For 18 point defects in crystals that contain oxygen we computed the maximum gap near the Fermi level and maximum atomic spin moment with r2SCAN in VASP 6.6.1, and the results are collected in the table.

```
crystal    crystal structure                                      defect  max. gap near the Fermi level (eV)  max. spin moment of an atom (μB)
ZrHfTi2O8               Cmm2                                     12.5% V                                 1.0                             0.982
ScVO4                 I4_1/a                                      25% Pb                                 2.4                             0.197
Zr3N2O3               Cmc2_1                                       25% C                                 1.7                             0.375
AlFeBi2O6                 R3                  Pb-doped, cell of 40 atoms                                 1.5                             4.095
HfSnO4                  Pmma                                     12.5% N                                 1.6                             0.607
Al2GaInO6                 R3  Al vacancy (site 2 of 2), cell of 39 atoms                                 3.0                             0.497
KBa4Sb3O              I4/mcm           Ba interstitial, cell of 37 atoms                                 0.8                             0.071
ScGaO3                    Cm                  Hg-doped, cell of 30 atoms                                 2.7                             0.178
ScAlO3                   R3c                                    12.5% Zr                                 5.0                             0.383
Ga2O3                   R-3c                                    8.33% As                                 0.6                             0.365
SrTiO3                I4/mcm                  Na-doped, cell of 40 atoms                                 2.4                             0.250
Mg2BiAsO6               Cmcm                                     4.17% P                                 1.6                             0.334
In2O3                   R-3c                                    3.57% Li                                 1.8                             0.187
MgO                rock salt     far pair of N dopants, cell of 32 atoms                                 4.5                             0.514
YAlO3                    R32                  Ge-doped, cell of 40 atoms                                 2.1                             0.326
BaSnO3      cubic perovskite                                    12.5% Au                                 0.9                             0.478
MgSiO3                  C2/c                                    12.5% Sb                                 2.6                             0.230
NiO                rock salt                  Br-doped, cell of 32 atoms                                 0.3                             1.693
```

The maximum atomic spin moment does not follow the maximum gap near the Fermi level in any clear way across these crystals. The maximum atomic spin moment spans the range from 0.071 μB for the Ba interstitial in KBa4Sb3O to 4.095 μB for Pb-doped AlFeBi2O6.